Young's modulus, mean nearest-neighbour distance and elastic constant C11 for a set of crystals that contain oxygen

This section collects Young's modulus, mean nearest-neighbour distance and elastic constant C11 for 6 crystals that contain oxygen. The values are results of PET-OMat-S calculations carried out with UPET.

```
crystal    structure  Young's modulus (GPa)  mean nearest-neighbour distance (Å)  C11 (GPa)
Sc2CrFeO6         R3                 199.76                                 2.02      299.1
NaLaVO4         I4mm                 140.90                                 2.06      207.9
ZrMnO3           R3c                 171.63                                 2.07      260.9
PtSnO2          R-3m                  57.74                                 2.08      113.3
CsAlO2         Fd-3m                 117.09                                 2.18      116.6
Bi2SeO2       I4/mmm                  66.78                                 2.54      148.7
```

Of all entries, Sc2CrFeO6 shows the smallest mean nearest-neighbour distance, 2.02 Å, and Bi2SeO2 the largest, 2.54 Å. The mean nearest-neighbour distance and the Young's modulus tend to move in opposite directions: a larger mean nearest-neighbour distance usually comes with a lower Young's modulus.

Not every pair follows the rule. For ZrMnO3 the mean nearest-neighbour distance is 2.07 Å and for NaLaVO4 it is 2.06 Å, yet the Young's modulus of ZrMnO3 (171.63 GPa) is higher than that of NaLaVO4 (140.90 GPa). A similar mean nearest-neighbour distance does not imply a similar Young's modulus here. For NaLaVO4 the mean nearest-neighbour distance is 2.06 Å and the Young's modulus 140.90 GPa, for PtSnO2 the mean nearest-neighbour distance is 2.08 Å and the Young's modulus 57.74 GPa.